Net spin moments per atom of crystals that contain silicon

The table covers 10 crystals that contain silicon. Its columns give the net spin moments per atom, as calculated with LDA in VASP 6.6.1. The mean atomic mass comes from the formula alone, not from the calculations.

```
crystal,structure,net moment per atom (μB),mean atomic mass (u)
FeSi,rock salt,0.00,42
CoPt6Si,P4/mmm,0.00,157
Zr2VRu3Si3,Amm2,0.00,69
FeSi,zinc blende,0.00,42
Zr2Cr2SiC3,P3m1,0.15,44
Co2SiGe,P4/mmm,0.18,55
MnIrSi,Pnma,0.97,92
MnPdSi,P-62m,0.98,63
CrCo2Si,Heusler,0.99,49
Mn2SiO4,I-42m,1.43,29
```

Averaged over the 3 crystals that contain manganese, the net spin moment per atom is 1.13 μB. Averaged over the others, it is 0.19 μB. The mean atomic mass does not follow the net spin moment per atom in any clear way here.